### Calculated mean nearest-neighbour distance and surface energy for films that contain oxygen

Using UPET with PET-OMat-S, we computed the mean nearest-neighbour distance and surface energy of 7 films that contain oxygen. The results are listed in the table.

| crystal | crystal structure | film | mean nearest-neighbour distance (Å) | surface energy (J/m²) |
|---|---|---|---|---|
| HfVO4(001) | P2_1/c | 10.2 Å | 1.896 | 1.124 |
| Ta2O5(010) | Pmmn | 6.6 Å | 1.936 | 0.655 |
| SrEuO2(110) | P4/mmm | 10.3 Å | 2.471 | 0.350 |
| NaCoO2(11-20) | R-3m | 5.8 Å | 2.000 | 1.066 |
| GdNbO4(101) | I4_1/a | 9.4 Å | 1.956 | 0.927 |
| Rb2SnO2(100) | P2_12_12_1 | 11.8 Å | 2.377 | 0.069 |
| SiGeO4(100) | P2_1 | 13.2 Å | 1.631 | 1.489 |

The surface energy ranged from 0.069 J/m² for Rb2SnO2(100) to 1.489 J/m² for SiGeO4(100). I found that a larger mean nearest-neighbour distance usually went together with a lower surface energy. This did not hold for NaCoO2(11-20) and Ta2O5(010). The mean nearest-neighbour distance of NaCoO2(11-20) was larger, 2.000 Å against 1.936 Å, yet its surface energy was higher, 1.066 J/m² against 0.655 J/m².